The distance to the site's neighbours, gap between filled and empty levels and change in volume per atom given here for 10 point defects in crystals that contain strontium came from PBEsol calculations run in the unnamed code.

```
crystal      crystal structure                                             defect  mean distance to neighbours (Å)  gap between filled and empty levels (eV)  change in volume (%)
Sr2GeS4                 P2_1/m                         Pb-doped, cell of 28 atoms                             3.00                                     2.011                 0.054
Sr3SiO                    Pnma                          S-doped, cell of 40 atoms                             2.78                                     0.514                 3.970
SrEuMg4Sb4                P2/m                                             25% Ge                             2.73                                     0.000                -4.176
Ba3SrTa2O9              P6_3/m                          S-doped, cell of 30 atoms                             2.64                                     2.943                 1.264
SrLu2O4                   Cmcm                         In-doped, cell of 28 atoms                             2.58                                     0.000                 0.090
SrSi2                   P4_332                         As-doped, cell of 24 atoms                             2.50                                     0.000                 1.097
BaSrCa2Sb2O               I4mm                          N-doped, cell of 35 atoms                             2.42                                     0.000                 0.223
SrZrO3                    Pnma                          S-doped, cell of 40 atoms                             2.41                                     3.200                 2.613
Sr2TaAlO6                Fm-3m                         Se-doped, cell of 40 atoms                             2.34                                     2.993                 5.707
SrTiO3                    P4mm  12.5% Fe, −0.8% biaxial strain in the (001) plane                             1.88                                     0.000                -1.264
```

Where the change in volume per atom was larger, the gap between filled and empty levels was mostly larger too. Not every pair followed it. As-doped SrSi2 had a larger change in volume per atom than Pb-doped Sr2GeS4 (1.097 % against 0.054 %), but a gap between filled and empty levels of 0.000 eV, which was smaller than the 2.011 eV of Pb-doped Sr2GeS4. Another exception was found for S-doped Sr3SiO, which had a larger change in volume per atom than S-doped Ba3SrTa2O9 (3.970 % and 1.264 %) but a gap between filled and empty levels that was smaller (0.514 eV and 2.943 eV).